The workflow computed lattice parameter a and formation energy for 7 crystals of space group Pm that contain phosphorus. It used LDA as the method and VASP as the program. The results are collected in the following table. Mean atomic masses are taken from the chemical formulas. They are not outputs of the calculations.

| crystal | a (Å) | mean atomic mass (u) | formation energy (eV/atom) |
|---|---|---|---|
| AlInBiP | 7.43 | 95.4 | −0.07 |
| GaIn5As3P3 | 7.18 | 80.1 | −0.22 |
| Al2In8Sb3AsP6 | 7.26 | 79.9 | −0.16 |
| GaIn5As2P4 | 7.14 | 76.5 | −0.22 |
| AlInSbP | 7.31 | 73.6 | −0.19 |
| Zr4Si5P3 | 6.17 | 49.9 | −0.82 |
| Ta2VPO10 | 6.23 | 43.1 | −2.69 |

Sorting by lattice parameter a gives a rough picture of the formation energy. Crystals with a larger lattice parameter a mostly also have a higher formation energy. Compare AlInSbP with Al2In8Sb3AsP6. The lattice parameter a is 7.31 Å for AlInSbP and 7.26 Å for Al2In8Sb3AsP6, so it is larger for AlInSbP. The formation energy is −0.19 eV/atom for AlInSbP and −0.16 eV/atom for Al2In8Sb3AsP6, which is lower for AlInSbP. Of the crystals in the table, 3 contain aluminium. Their mean lattice parameter a is 7.33 Å. For the rest the mean is 6.68 Å. The largest lattice parameter a in the table is that of AlInBiP, 7.43 Å. The smallest is that of Zr4Si5P3, 6.17 Å.